Here is a table of 8 crystals that contain copper with their formation energy and volume per atom, all calculated with PBEsol in the unnamed plane-wave code.

```
crystal     structure  formation energy (eV/atom)  volume per atom (Å³)
Cu6I3Br2F        P31m                       −0.32                22.511
In2CuAsSe2      I-4m2                       −0.32                25.435
CaCuAs       P6_3/mmc                       −0.83                19.302
Cu4SnP10          R3m                       −0.15                17.578
Ta3Cu5          P-6m2                        0.36                14.409
FeCu3          P4/mmm                        0.20                11.466
NiCu2        fluorite                        0.50                13.040
LiZr4CuS8       F-43m                       −1.51                19.906
```

- In most cases, a crystal whose volume per atom is larger has a formation energy that is lower.
- In2CuAsSe2 and LiZr4CuS8 are a case where the trend breaks. Although In2CuAsSe2 has the larger volume per atom, at 25.435 Å³ versus 19.906 Å³, its formation energy is higher, at −0.32 eV/atom versus −1.51 eV/atom.
- Looking at the formation energy, the range runs from −1.51 eV/atom for LiZr4CuS8 up to 0.50 eV/atom for NiCu2.